Results for molybdenum-doped crystals: distance to the site's neighbours, gap between filled and empty levels and substitution energy

For 9 molybdenum-doped crystals, the distance to the site's neighbours, gap between filled and empty levels and substitution energy were calculated with r2SCAN, using the unnamed plane-wave code. The results are collected in the following table.

| crystal | crystal structure | defect | mean distance to neighbours (Å) | gap between filled and empty levels (eV) | substitution energy (eV) |
|---|---|---|---|---|---|
| Ba2LaTaO6 | R-3 | Mo-doped, cell of 40 atoms | 1.982 | 0.341 | 4.10 |
| Y3TaO7 | Cmcm | Mo-doped, cell of 44 atoms | 1.965 | 0.743 | 3.96 |
| ZnS | P6_3mc | Mo-doped, cell of 48 atoms | 2.347 | 0.634 | 3.57 |
| Ta3VO10 | Amm2 | Mo-doped, cell of 42 atoms | 1.867 | 0.720 | 2.58 |
| ScV2AgO7 | C2 | Mo-doped, cell of 33 atoms | 1.823 | 0.298 | 2.46 |
| TaNb2N3 | Cm | Mo-doped, cell of 36 atoms | 2.223 | 0.000 | 1.93 |
| Mg3Nb6O11 | P-3m1 | Mo-doped, cell of 40 atoms | 2.135 | 0.199 | 1.48 |
| V2O5 | C2/c | Mo-doped, cell of 42 atoms | 1.780 | 0.071 | 0.98 |
| Cu3PSe4 | I-42m | Mo-doped, cell of 40 atoms | 2.396 | 0.183 | −0.50 |

Of all the crystals listed, Mo-doped Cu3PSe4 had the largest distance to the site's neighbours and Mo-doped V2O5 the smallest. In this table, knowing the distance to the site's neighbours of a crystal said little about its gap between filled and empty levels. Averaged over the 6 crystals that contain oxygen, the distance to the site's neighbours came to 1.925 Å, against 2.322 Å for the remaining crystals. All defects were treated as neutral. Their energies were given for atoms exchanged with the pure elements.